Listed below are 13 crystals of two elements with their formation energy, volume per atom and Debye temperature. All values were calculated with PBEsol in VASP.

| crystal | structure | formation energy (eV/atom) | volume per atom (Å³) | elastic Debye temperature (K) |
|---|---|---|---|---|
| WGe | WC type | 0.1529 | 15.6 | 374 |
| Fe3W | Fm-3m | 0.0338 | 12.0 | 372 |
| Fe3N4 | Fd-3m | 0.0211 | 8.7 | 671 |
| SiGe7 | P-43m | 0.0078 | 22.7 | 371 |
| OsRe7 | P-6m2 | -0.0306 | 14.5 | 421 |
| Ag3Au | P4/mmm | -0.0330 | 16.7 | 216 |
| Os7Re | P-6m2 | -0.0490 | 14.0 | 484 |
| ZrCu | CsCl type | -0.1098 | 16.8 | 256 |
| Ge3N4 | I-43d | -0.1602 | 11.3 | 618 |
| NiS | P4_2/mmc | -0.3873 | 15.3 | 287 |
| SbO2 | fluorite | -1.1262 | 12.0 | 429 |
| ZrAs | P6_3/mmc | -1.2176 | 19.9 | 389 |
| KI | rock salt | -1.6214 | 43.1 | 131 |

The highest Debye temperature in the table is found for Fe3N4 (671 K), and the lowest for KI (131 K). A tendency can be seen for the volume per atom to be smaller where the Debye temperature is higher. Against this tendency, ZrAs has a higher Debye temperature than NiS (389 K against 287 K) and still a larger volume per atom (19.9 Å³ against 15.3 Å³).